# Computed elastic constant C33 and effective hole mass across crystals that contain sulfur

The table below lists the elastic constant C33 and effective hole mass of 11 crystals that contain sulfur, all calculated with LDA in GPAW 26.7.0.

| crystal | C33 (GPa) | hole mass (mₑ) |
|---|---|---|
| MoS2 (P6_3/mmc) | 56.2 | 0.713 |
| CaMoS4 (I4_1/a) | 61.5 | 0.990 |
| Li2ZnSnS4 (I-42m) | 62.1 | 0.533 |
| CsBiS2 (R-3m) | 83.0 | 0.646 |
| GaInS3 (R3c) | 135.2 | 0.593 |
| BeHgS2 (P-4m2) | 127.1 | 0.300 |
| WMoSe2S2 (P-6m2) | 54.6 | 0.758 |
| ZnHgS2 (P3m1) | 142.1 | 0.174 |
| ZnCdSeS (R3m) | 121.0 | 0.230 |
| CdZnS2 (P-4m2) | 101.9 | 0.305 |
| CdS (wurtzite) | 105.8 | 0.294 |

ZnHgS2 has the highest elastic constant C33 in the table at 142.1 GPa, while WMoSe2S2 has the lowest at 54.6 GPa. There is a general tendency for the effective hole mass to be smaller where the elastic constant C33 is higher, with some exceptions.

The trend breaks for GaInS3 relative to CdS, where a higher elastic constant C33 (135.2 GPa rather than 105.8 GPa) comes with an effective hole mass that is larger, namely 0.593 mₑ rather than 0.294 mₑ. Splitting the table, the 3 crystals that contain molybdenum come to a mean elastic constant C33 of 57.4 GPa, and the others to 109.8 GPa.